For 18 crystals of two elements, the table gives the volume per atom and density as obtained from PBE calculations carried out with the unnamed code. Unlike the other columns, the mean atomic mass needs no calculation. It is fixed by the formula alone.

```
crystal   structure  volume per atom (Å³)  density (g/cm³)  mean atomic mass (u)
MoH8         P6/mmm                  6.73             2.85                    12
HfC5         P6/mmm                 13.53             4.88                    40
BeS          P4_322                 14.66             2.33                    21
Cu2Cl          Pnnm                 16.87             5.33                    54
HfC          P6/mmm                 17.86             8.86                    95
Cd3O          P-3m1                 18.49             7.93                    88
RbH2             P1                 21.17             2.29                    29
Na2Ru          Cmmm                 21.86             3.72                    49
GaAs           Pa-3                 21.86             5.49                    72
MoS3         P4/mmm                 24.40             3.27                    48
PdTe3    Cu3Au type                 25.34             8.02                   122
HfBr         P6/mmm                 25.47             8.42                   129
SbSe5         P-3m1                 28.06             5.09                    86
Zr4Ag        P6/mmm                 30.88             5.08                    95
SiBr7          R-3m                 32.04             3.81                    73
CsAs      CsCl type                 39.61             4.36                   104
TaI3         P4/mbm                 40.68             5.73                   140
Rb3Sn         Fm-3m                 50.55             3.08                    94
```

The volume per atom ranges from 6.73 Å³ for MoH8 to 50.55 Å³ for Rb3Sn. On the whole, the mean atomic mass is higher where the volume per atom is larger. The trend does not hold for MoS3 and HfC. With 24.40 Å³, MoS3 has the larger volume per atom (against 17.86 Å³ for HfC), but its mean atomic mass is lower: 48 u against 95 u. Another case of this kind is Rb3Sn compared with HfBr. Although the volume per atom of Rb3Sn (50.55 Å³) is larger than that of HfBr (25.47 Å³), the mean atomic mass of Rb3Sn (94 u) is lower than that of HfBr (129 u).